# Calculated maximum atomic spin moment and mean nearest-neighbour distance of crystals of the CsCl type

The table below holds 8 crystals of the CsCl type. Its columns give the maximum atomic spin moment and mean nearest-neighbour distance. The values come from calculations with WC in Quantum ESPRESSO.

```
crystal	max. spin moment of an atom (μB)	mean nearest-neighbour distance (Å)
MnAl	1.82	2.5258
FeMo	1.89	2.5767
MnZn	2.77	2.5459
MnAu	3.88	2.7417
MnNi	3.36	2.4878
FeRh	3.21	2.5748
MnPt	3.83	2.6692
AlFe	0.73	2.4664
```

Crystals with a larger maximum atomic spin moment mostly have a larger mean nearest-neighbour distance as well. This is a tendency, not a strict rule. An exception appears with MnNi and FeMo. Of the two, MnNi has the larger maximum atomic spin moment: 3.36 μB versus 1.89 μB. Its mean nearest-neighbour distance, however, is smaller: 2.4878 Å versus 2.5767 Å.